# Point defects in crystals that contain nitrogen and their calculated outward shift of the neighbours and defect formation energy

Let's start with the table. It holds the outward shift of the neighbours and defect formation energy of 8 point defects in crystals that contain nitrogen, all computed with MACE-MPA-0 in MACE 0.3.16.

| crystal | crystal structure | defect | mean outward shift of neighbours (Å) | defect formation energy (eV) |
|---|---|---|---|---|
| AlIn2N3 | P3m1 | Al-on-In antisite (site 1 of 2), cell of 24 atoms | -0.21 | -3.049 |
| TaN | P-62m | N vacancy, cell of 35 atoms | -0.06 | 0.180 |
| MoN | P6_3/mmc | Mo vacancy (site 1 of 2), cell of 31 atoms | 0.02 | 0.902 |
| TiMoN2 | P6_3/mmc | Ti vacancy, cell of 31 atoms | 0.06 | 2.750 |
| TaNbN2 | Imm2 | Ta vacancy, cell of 35 atoms | 0.07 | 1.858 |
| ScInN2 | Pmm2 | In vacancy (site 3 of 3), cell of 23 atoms | 0.13 | 2.602 |
| MgGa2GeN4 | Pmm2 | Mg-on-Ge antisite, cell of 32 atoms | 0.15 | 0.612 |
| Si3Ge2SnN8 | Pm | Sn-on-Si antisite (site 3 of 3), cell of 28 atoms | 0.22 | 2.879 |

- As a rough pattern, crystals with a larger outward shift of the neighbours also tend to have a higher defect formation energy, though not every pair follows it.
- The Mg-on-Ge antisite in MgGa2GeN4 and the Ti vacancy in TiMoN2 go against the trend. The Mg-on-Ge antisite in MgGa2GeN4 has the larger outward shift of the neighbours of the two (0.15 Å versus 0.06 Å), but its defect formation energy of 0.612 eV is lower than the 2.750 eV we get for the Ti vacancy in TiMoN2.
- The defect formation energy spans from -3.049 eV for the Al-on-In antisite in AlIn2N3 up to 2.879 eV for the Sn-on-Si antisite in Si3Ge2SnN8.

Each defect is neutral, and its energy is given for atoms exchanged with the pure elements.